Data brief on crystals that contain germanium: density of states near the Fermi level, degree of spin polarisation near the Fermi level and net spin moment per atom

I ran WC calculations in GPAW 26.7.0 on 7 crystals that contain germanium, and the table below collects their density of states near the Fermi level, degree of spin polarisation near the Fermi level and net spin moment per atom. All calculations start from structures relaxed with PBEsol. Mean atomic masses come from the chemical formulas and are not part of the computed results.

| crystal | structure | DOS within 0.2 eV of the Fermi level (states/eV per atom) | degree of spin polarisation (%) | net moment per atom (μB) | mean atomic mass (u) |
|---|---|---|---|---|---|
| Zn2CrGe2 | Imm2 | 0.38 | 21 | 0.39 | 65.60 |
| MnZn2Ge2 | Imm2 | 0.43 | 19 | 0.58 | 66.19 |
| Fe2CoGe | F-43m | 0.46 | 36 | 1.25 | 60.81 |
| LaVGe4 | F222 | 0.66 | 13 | 0.12 | 80.06 |
| VZn2Ge2 | Imm2 | 0.78 | 16 | 0.34 | 65.39 |
| FeGe | P2_13 | 0.86 | 63 | 0.49 | 64.24 |
| CrFeSiGe | P2_1 | 0.88 | 10 | 0.30 | 52.14 |

The degree of spin polarisation near the Fermi level is highest for FeGe and lowest for CrFeSiGe, at 63 % and 10 % respectively. Crystals with a larger net spin moment per atom mostly have a higher degree of spin polarisation near the Fermi level as well, though not in every case. Compare MnZn2Ge2 with Zn2CrGe2: MnZn2Ge2 has the larger net spin moment per atom (0.58 μB versus 0.39 μB), but a degree of spin polarisation near the Fermi level (19 %) that is lower than that of Zn2CrGe2 (21 %). Mean degree of spin polarisation near the Fermi level: 36 % for the 3 crystals that contain iron, 17 % for all others.